### Computed minimum direct gap and density for a set of crystals that contain niobium

Calculated values of minimum direct gap and density are given for 8 crystals that contain niobium. All calculations were carried out in VASP at the PBE level.

| crystal | structure | minimum direct gap (eV) | density (g/cm³) |
|---|---|---|---|
| KNbF6 | P4_2/mcm | 5.467 | 2.9 |
| Na2TaNbO6 | C2 | 3.932 | 4.9 |
| BaTa2Nb2O11 | R-3m | 2.554 | 5.2 |
| Li4NbSbO6 | C2 | 2.449 | 4.3 |
| NaLiNb2O6 | Cmmm | 2.086 | 4.4 |
| NbBiO4 | I-4m2 | 1.975 | 6.3 |
| NbSi2BiO8 | I-4m2 | 1.089 | 5.7 |
| NbO2 | I4_1/a | 0.532 | 5.8 |

Crystals with a higher density tend to have a smaller minimum direct gap. An exception to this tendency is Na2TaNbO6: its density is higher than that of Li4NbSbO6 (4.9 g/cm³ against 4.3 g/cm³), yet its minimum direct gap is larger (3.932 eV against 2.449 eV). Of all entries, NbBiO4 has the highest density, at 6.3 g/cm³, and KNbF6 the lowest, at 2.9 g/cm³.